# Mean nearest-neighbour distance, density and band gap for a set of crystals of space group Pn-3m

Calculations with LDA in SIESTA were carried out for 7 crystals of space group Pn-3m, and the resulting mean nearest-neighbour distance, density and band gap are collected in the table. The mean atomic mass in the table is not a result of the calculations but follows directly from the formula.

```
crystal	mean nearest-neighbour distance (Å)	density (g/cm³)	band gap (eV)	mean atomic mass (u)
NaLi3S2	2.550	1.8	3.4	17.99
Li2O	1.788	1.4	2.7	9.96
Ag2S	2.291	5.6	1.8	82.60
Mg3P2	2.586	2.1	1.0	26.97
Cu2O	1.810	6.5	0.6	47.70
In2O	2.172	6.5	0.0	81.88
Mg3ZnSi2	2.668	2.8	0.0	32.41
```

Density and band gap run roughly against each other: the crystals with a higher density mostly have a smaller band gap. An exception is found for Cu2O and Mg3ZnSi2: Cu2O has the higher density of the two (6.5 g/cm³ against 2.8 g/cm³), yet its band gap is larger (0.6 eV against 0.0 eV). Measured volumes are usually slightly larger than those from LDA, and measured densities correspondingly slightly lower.